What follows are the calculated electron affinity and minimum direct gap of 13 films that contain silicon. The method was PBEsol, and the program was CP2K.

| crystal | crystal structure | film | electron affinity (eV) | minimum direct gap (eV) |
|---|---|---|---|---|
| Si5Se2O8(0001) | – | 9 Å, Se at the surface | 4.1 | 2.327 |
| Al2SiO5(001) | Cmcm | 4.5 Å | 2.5 | 2.927 |
| SiC(10-10) | P6_3mc | 8.0 Å, H-capped | 2.2 | 2.853 |
| SiGeSn2(11-20) | R3m | 4.3 Å, H-capped | 3.2 | 1.864 |
| Ca2Si(111) | antifluorite | 4.1 Å | 1.9 | 1.166 |
| SiGe(110) | zinc blende | 13.8 Å, H-capped | 3.5 | 0.941 |
| SnSiO4(010) | Cmmm | 6.4 Å | 6.2 | 1.587 |
| Si2GeC(100) | Pmn2_1 | 6.8 Å | 4.6 | 0.785 |
| CaAl2Si2(11-20) | P-3m1 | 8.3 Å | 3.8 | 0.875 |
| Si5S2O8(0001) | – | 9 Å, S at the surface | 4.3 | 2.841 |
| Y2Si2O7(110) | C2/m | 16.1 Å | 2.2 | 4.283 |
| SiO2(001) | P4_32_12 | 5.3 Å | 4.7 | 3.234 |
| HfSiO4(010) | Cmmm | 13.0 Å | 5.9 | 1.597 |

Y2Si2O7(110) has the largest minimum direct gap in the table. The smallest belongs to Si2GeC(100). For this set of crystals, the electron affinity does not track the minimum direct gap. The 7 crystals that contain oxygen have a mean minimum direct gap of 2.685 eV. The others average 1.414 eV.